Films that contain titanium: electron affinity, ionisation energy and surface energy

Calculations with PBEsol in GPAW 26.7.0 were carried out for 6 films that contain titanium. The table gives the resulting electron affinity, ionisation energy and surface energy.

| crystal | crystal structure | film | electron affinity (eV) | ionisation energy (eV) | surface energy (J/m²) |
|---|---|---|---|---|---|
| ZrTiO4(010) | P2_1/m | 5.8 Å | 3.474 | 7.5 | 0.405 |
| TiO2(001) | P2_1/c | 9.9 Å | 4.923 | 7.7 | 0.969 |
| TiWO4(001) | P2_1/c | 4.9 Å | 4.438 | 4.8 | 1.019 |
| Sr2TiSnO6(100) | I4/m | 11.2 Å | 3.556 | 6.3 | 1.147 |
| HfTiO4(100) | C2/m | 15.0 Å | 4.087 | 6.1 | 1.272 |
| TiNiSn(110) | half-Heusler | 4.1 Å | 4.179 | 4.4 | 1.887 |

A higher surface energy generally goes together with a lower ionisation energy in this table. TiO2(001) and ZrTiO4(010) run against this tendency. TiO2(001) has the higher surface energy of the two (0.969 J/m² against 0.405 J/m²), yet its ionisation energy is higher (7.7 eV against 7.5 eV). The surface energy ranges from 0.405 J/m² for ZrTiO4(010) to 1.887 J/m² for TiNiSn(110).